Computed transverse speed of sound, elastic constant C13, elastic constant C11 and longitudinal speed of sound for a set of crystals that contain platinum

The table below lists the transverse speed of sound, elastic constant C13, elastic constant C11 and longitudinal speed of sound of 6 crystals that contain platinum, all calculated with MACE-MPA-0 in MACE.

```
crystal           transverse speed of sound (km/s)  C13 (GPa)  C11 (GPa)  longitudinal speed of sound (km/s)
Ni2PdPt (P4mm)                                2.45     176.30     325.98                                4.89
PtRh2 (R32)                                   2.35     144.75     408.68                                4.76
CoCuPt (I4mm)                                 2.41     142.80     309.45                                4.56
BaPt4Si4 (I4/m)                               2.41      91.50     198.52                                4.63
PtSi5SnC5 (P3m1)                              4.02      87.25     282.20                                7.13
SrCaPt3O8 (R3m)                               2.21      72.27     206.42                                4.61
```

In this set, no crystal exceeds PtSi5SnC5 in longitudinal speed of sound (7.13 km/s), and none falls below CoCuPt (4.56 km/s). There is a general tendency for the longitudinal speed of sound to be higher where the transverse speed of sound is higher. The tendency breaks down for CoCuPt and PtRh2: CoCuPt has the higher transverse speed of sound of the two (2.41 km/s against 2.35 km/s), yet its longitudinal speed of sound (4.56 km/s) is lower than that of PtRh2 (4.76 km/s).